### Project table of crystals that contain magnesium with minimum optical phonon frequency, elastic constant C33 and elastic constant C13

The table below lists the minimum optical phonon frequency, elastic constant C33 and elastic constant C13 of 17 crystals that contain magnesium, all calculated with SevenNet-l3i5 in SevenNet 0.13.0.

```
crystal      structure  min. optical phonon at Γ (cm⁻¹)  C33 (GPa)  C13 (GPa)
SrMg4Ti          P-6m2                            53.66         45         18
Mg4Hg2TeSe5       P3m1                            18.71         64         28
MgZn2Se3         I-4m2                            58.23         68         44
Mg3Ag2P2Se      P4/mmm                           -48.92        104         50
Mg2ZnCdSe4      P4/mmm                           -81.69        105         46
Mg4ScNbO8          I-4                           107.78        111         72
Mg2ZnCdS4       P4/mmm                           -82.35        115         55
MgCdPb2N4          I-4                            83.44        129         89
MgCuGeSnO6          R3                           126.31        214         82
Mg2Zn3O5           R3m                            61.02        217         79
Mg3AlInO6          R3m                            63.81        223         86
Mg2ZnCdO4       P4/mmm                            99.00        241        118
MgScHC          P4/mmm                           -59.03        258         38
Mg4Cd3O7          R-3m                            55.27        278         97
MgGa6Co6        P6/mmm                            45.31        290         88
MgCo4Ge          P-6m2                           -96.01        324         67
MgFeB4          P6/mmm                           113.83        382        167
```

No crystal in the table has an elastic constant C13 above that of MgFeB4 (167 GPa) or below that of SrMg4Ti (18 GPa). On the whole, the elastic constant C33 goes up as the elastic constant C13 goes up. Expect some exceptions. An exception to watch for is Mg4ScNbO8. Its elastic constant C13 of 72 GPa is above the 38 GPa of MgScHC, and still its elastic constant C33 (111 GPa) is lower than that of MgScHC (258 GPa). MgCdPb2N4 and MgCo4Ge likewise do not follow the tendency. Although MgCdPb2N4 has the higher elastic constant C13 of the two (89 GPa versus 67 GPa), MgCdPb2N4 has a lower elastic constant C33, with 129 GPa versus 324 GPa for MgCo4Ge. A negative number in this phonon table stands for an imaginary frequency. When one appears, the structure is not stable in this form.